## Point defects in crystals that contain lead: maximum shift of a host atom, outward shift of the neighbours and defect formation energy

The table below lists the maximum shift of a host atom, outward shift of the neighbours and defect formation energy of 6 point defects in crystals that contain lead, as calculated with PBE+D3(BJ) in VASP.

| crystal | crystal structure | defect | max. shift of a host atom (Å) | mean outward shift of neighbours (Å) | defect formation energy (eV) |
|---|---|---|---|---|---|
| SnPb2I4Br2 | P3m1 | I-on-Br antisite (next to 3 Sn), cell of 36 atoms | 0.120 | 0.1 | 0.276 |
| ZnPbTeSe | R3m | Se vacancy, cell of 27 atoms | 1.504 | −0.5 | 1.648 |
| PbBi4Te7 | P-3m1 | Pb-on-Te antisite (site 4 of 4), cell of 36 atoms | 0.056 | 0.0 | 1.953 |
| MgPb3I8 | P2/m | Pb vacancy (site 2 of 2), cell of 23 atoms | 0.154 | 0.0 | 3.390 |
| MgPbO2 | P4mm | O vacancy, cell of 31 atoms | 0.178 | 0.2 | 4.420 |
| MgPbI4 | P-3m1 | Mg vacancy, cell of 23 atoms | 0.093 | 0.1 | 4.642 |

No consistent relation between the maximum shift of a host atom and the outward shift of the neighbours can be seen in these data. At the upper end of the maximum shift of a host atom values stands the Se vacancy in ZnPbTeSe, with 1.504 Å. At the lower end stands the Pb-on-Te antisite in PbBi4Te7, with 0.056 Å. The defect energies are for neutral defects, with atoms exchanged with the pure elements.